The table lists surface energy and mean nearest-neighbour distance for 11 films with (100) faces, calculated with PET-MAD-S 1.6 in UPET.

| crystal | crystal structure | film | surface energy (J/m²) | mean nearest-neighbour distance (Å) |
|---|---|---|---|---|
| TaNbC2(100) | C2/m | 22.4 Å | 1.5 | 2.1875 |
| TiSi(100) | Pnma | 16.3 Å | 2.7 | 2.4615 |
| HfO2(100) | P4_2/mnm | 12.1 Å | 1.6 | 2.0213 |
| ZnAlPd4(100) | Pmn2_1 | 4.1 Å | 1.6 | 2.5158 |
| PdF2(100) | P4_2/mnm | 7.2 Å | 0.7 | 2.0879 |
| CaGaN(100) | P4/nmm | 5.3 Å | 1.3 | 1.9846 |
| Ag2PdSn(100) | Pmn2_1 | 7.0 Å | 0.9 | 2.8082 |
| Al2Pt(100) | I4/mcm | 15.2 Å | 1.6 | 2.5715 |
| TiAu4(100) | I4/m | 9.7 Å | 1.6 | 2.7772 |
| AlGa4P5(100) | Imm2 | 3.9 Å | 0.7 | 2.2873 |
| LiAl3(100) | I4/mmm | 12.1 Å | 1.0 | 2.7827 |

No clear relation between surface energy and mean nearest-neighbour distance is seen in this table.